Listed below are 6 films with (0001) faces with their work function and density of states near the Fermi level. All values were computed with r2SCAN+SOC using VASP. The crystal structures were relaxed beforehand with PBEsol.

```
crystal	crystal structure	film	work function (eV)	DOS within 0.2 eV of the Fermi level (states/eV per atom)
Li2Ag(0001)	–	15 Å, Ag at the surface	3.9	0.36
Li2Mg(0001)	–	15 Å, Mg at the surface	4.0	0.49
Li2Mn(0001)	–	15 Å, Mn at the surface	3.6	0.55
Ge(0001)	P6_3/mmc	17.4 Å	4.3	0.36
Ru(0001)	hcp	10.6 Å	4.9	1.09
Li(0001)	–	15 Å, Li at the surface	3.3	0.48
```

The work function ranges from 3.3 eV for Li(0001) to 4.9 eV for Ru(0001). Knowing the density of states near the Fermi level of a crystal in this table says little about its work function.